This table gives density and maximum zone-centre phonon frequency without LO shift for 12 crystals of space group P3m1. The values are not measured. They were calculated with GFN1-xTB, using tblite 0.8.0. The mean atomic mass in the table is not a result of the calculations. It follows directly from the chemical formula.

| crystal | density (g/cm³) | mean atomic mass (u) | max. phonon at Γ, no LO shift (cm⁻¹) |
|---|---|---|---|
| TaW3SeS7 | 8.37 | 86.3 | 449.17 |
| In6As5N | 5.79 | 89.8 | 433.91 |
| GaIn5As5N | 5.63 | 86.0 | 437.42 |
| AlIn2BAs4 | 5.40 | 70.9 | 600.95 |
| AlIn3As3P | 5.09 | 78.4 | 401.33 |
| Al2Ga6SbAs7 | 4.84 | 69.9 | 336.40 |
| AlB3As3N | 4.67 | 37.3 | 832.94 |
| Si5Ge2SnC4 | 4.16 | 37.7 | 825.60 |
| AlGa3SbP3 | 4.01 | 56.4 | 442.25 |
| Si5SnC6 | 3.96 | 27.6 | 880.89 |
| Al6SbAs2P3 | 3.31 | 43.9 | 462.31 |
| Al3AsP2 | 2.81 | 36.3 | 414.01 |

The density is highest for TaW3SeS7, at 8.37 g/cm³, and lowest for Al3AsP2, at 2.81 g/cm³. In general, the mean atomic mass is higher where the density is higher, although there are exceptions.

AlB3As3N and AlGa3SbP3 do not follow this tendency. AlB3As3N has the higher density (4.67 g/cm³ against 4.01 g/cm³), but its mean atomic mass is lower (37.3 u against 56.4 u). AlGa3SbP3 is less dense than AlB3As3N even though its atoms are heavier. The reason is that its atoms take up more room: the volume per atom is 23.4 Å³ for AlGa3SbP3 and 13.3 Å³ for AlB3As3N. Density is the mean atomic mass divided by the volume per atom, so the larger volume outweighs the heavier atoms. If we take the 4 crystals that contain phosphorus, their average density is 3.80 g/cm³. The remaining crystals average 5.35 g/cm³. Although AlGa3SbP3 and Si5SnC6 are almost equal in density (4.01 g/cm³, 3.96 g/cm³), they differ clearly in mean atomic mass (56.4 u, 27.6 u).